Crystals with the cubic Laves structure, lattice parameter a and density from calculation

The lattice parameter a and density of 11 crystals with the cubic Laves structure were calculated with LDA in VASP 6.6.1 and are tabulated below. Mean atomic mass is fixed by the formula and needs no calculation.

| crystal | a (Å) | density (g/cm³) | mean atomic mass (u) |
|---|---|---|---|
| ScB2 | 6.02 | 4.0 | 22.2 |
| MgCu2 | 6.83 | 6.3 | 50.5 |
| MgZn2 | 7.14 | 5.7 | 51.7 |
| YRh2 | 7.39 | 9.7 | 98.2 |
| NaPt2 | 7.42 | 13.4 | 137.7 |
| HfMo2 | 7.45 | 11.9 | 123.5 |
| YPt2 | 7.55 | 14.8 | 159.7 |
| SrIr2 | 7.59 | 14.4 | 157.4 |
| SrPd2 | 7.69 | 8.8 | 100.2 |
| Au2Bi | 7.89 | 16.3 | 201.0 |
| CaLi2 | 8.49 | 1.2 | 18.0 |

Au2Bi has the highest density in the table, at 16.3 g/cm³, and CaLi2 the lowest, at 1.2 g/cm³. A higher density tends to go with a higher mean atomic mass.

Although the density of MgCu2 is higher than that of MgZn2 (6.3 g/cm³ against 5.7 g/cm³), its mean atomic mass is lower (50.5 u against 51.7 u). That MgZn2 is less dense than MgCu2 while having heavier atoms follows from its volume per atom, 15.2 Å³ against 13.3 Å³.